Electron–phonon coupling constant, density and product of resistivity and mean free path of crystals that contain nickel

The table gives calculated electron–phonon coupling constant, density and product of resistivity and mean free path for 6 crystals that contain nickel. The calculations were done in the unnamed code at the PBEsol level.

```
crystal    structure  electron–phonon coupling λ  density (g/cm³)  resistivity × mean free path (×10⁻¹⁶ Ω m²)
CaNi2    cubic Laves                       0.204             5.93                                      11.579
AlNi          P4/mmm                       0.265             6.07                                       7.326
Ni2B          I4/mcm                       0.198             8.36                                       7.821
ZrInNi4        F-43m                       0.448             9.19                                      12.186
In4NiAu       P4/mmm                       0.284             9.37                                      10.731
NiAgIr2       P4/mmm                       0.531            16.58                                       5.283
```

In general, the density and the electron–phonon coupling constant go up together, although not in every case. Ni2B and CaNi2 depart from this pattern. The density is higher for Ni2B (8.36 g/cm³) than for CaNi2 (5.93 g/cm³), yet the electron–phonon coupling constant of Ni2B, at 0.198, is smaller than the 0.204 found for CaNi2. ZrInNi4 and In4NiAu have nearly the same density (9.19 g/cm³ and 9.37 g/cm³), but their electron–phonon coupling constants are clearly different (0.448 and 0.284).